Maximum atomic spin moments of crystals that contain gadolinium

The table below collects the maximum atomic spin moments for 10 crystals that contain gadolinium, computed with WC in PySCF 2.15.1. These calculations start from structures relaxed earlier with another method, namely PBEsol. One column doesn't come from the calculations at all. The mean atomic mass follows directly from each formula.

| crystal | structure | max. spin moment of an atom (μB) | mean atomic mass (u) |
|---|---|---|---|
| GdZn | CsCl type | 7.473 | 111.31 |
| Gd3InN | Pm-3m | 7.255 | 120.12 |
| GdZn2 | cubic Laves | 7.219 | 96.00 |
| GdRu2Ge2 | I4/mmm | 7.187 | 100.93 |
| GdN | WC type | 7.125 | 85.63 |
| GdRh5 | P6/mmm | 7.109 | 111.97 |
| GdP | rock salt | 7.069 | 94.11 |
| GdN | zinc blende | 7.041 | 85.63 |
| KGdSn2O6 | P4/mmm | 7.010 | 52.98 |
| GdNi2 | cubic Laves | 6.958 | 91.55 |

Most of the time, the crystal with the larger maximum atomic spin moment is also the one with the higher mean atomic mass. Take GdZn2 and GdRh5, though. The maximum atomic spin moment of GdZn2 is larger, 7.219 μB to 7.109 μB, but its mean atomic mass, at 96.00 u, is lower than the 111.97 u of GdRh5. If you put GdN (WC type) next to GdP, you see the tendency fail again. The maximum atomic spin moment of GdN (WC type) is larger (7.125 μB against 7.069 μB), but its mean atomic mass (85.63 u) is lower than that of GdP (94.11 u). If we look down the maximum atomic spin moment column, GdZn has the largest maximum atomic spin moment, 7.473 μB, while GdNi2 has the smallest maximum atomic spin moment, 6.958 μB.